Below are the minimum optical phonon frequency and volume per atom of 11 crystals of space group I-4m2. All values were calculated with MACE-MPA-0 using MACE.

```
crystal,min. optical phonon at Γ (cm⁻¹),volume per atom (Å³)
TaNbGa2O8,128.0,11.391
Si9C,109.4,18.133
LuScV2O8,102.0,12.756
Mg3SeS2,85.0,24.616
Al2InAs3,69.3,25.264
Sc2GeSe4,-30.6,23.949
Cd4TeSeS2,-35.6,23.564
HgPb4S5,-36.4,34.748
SiSn2PbO8,-100.6,12.686
CdNiPCl,-147.8,20.328
NaAlH4,-272.9,11.786
```

Minimum optical phonon frequency shows no clear dependence on volume per atom here.

As is usual for phonon tables, imaginary frequencies appear with a negative sign. A structure with such a frequency is not stable in this form.